## Results for crystals that contain platinum: Fermi velocities

The table lists the Fermi velocities of 9 crystals that contain platinum, calculated with LDA in GPAW 26.7.0. The geometries come from an earlier relaxation with r2SCAN. Mean atomic masses are taken from the formulas, not from the calculations.

\begin{tabular}{lrrr}
\hline
crystal & structure & mean atomic mass (u) & mean Fermi velocity (×10⁵ m/s) \\
\hline
NiPt2Rh & P3m1 & 137.9 & 2.64 \\
CoNiPt2 & P3m1 & 126.9 & 3.09 \\
NiPtRu2 & P3m1 & 114.0 & 3.16 \\
CoPtMo2 & P3m1 & 111.5 & 3.22 \\
FeNiPt2 & P3m1 & 126.2 & 3.50 \\
PtSnO2 & R-3m & 86.4 & 3.92 \\
ScGaPt2 & Heusler & 126.2 & 7.01 \\
Al2CuPt & P4mm & 78.1 & 8.05 \\
Al3Pt & P4/mmm & 69.0 & 8.46 \\
\hline
\end{tabular}

At the two ends of the range in Fermi velocity stand Al3Pt, with 8.46 ×10⁵ m/s, and NiPt2Rh, with 2.64 ×10⁵ m/s. A higher mean atomic mass generally goes with a lower Fermi velocity.

The trend does not hold for ScGaPt2 against CoPtMo2. Although ScGaPt2 has a higher mean atomic mass, 126.2 u compared with 111.5 u, its Fermi velocity of 7.01 ×10⁵ m/s is higher than the 3.22 ×10⁵ m/s of CoPtMo2. Averaged over the 4 crystals that contain nickel, the Fermi velocity is 3.10 ×10⁵ m/s. The remaining crystals average 6.13 ×10⁵ m/s. With almost equal mean atomic masses, 126.9 u for CoNiPt2 and 126.2 u for ScGaPt2, the two crystals still differ markedly in Fermi velocity: 3.09 ×10⁵ m/s against 7.01 ×10⁵ m/s.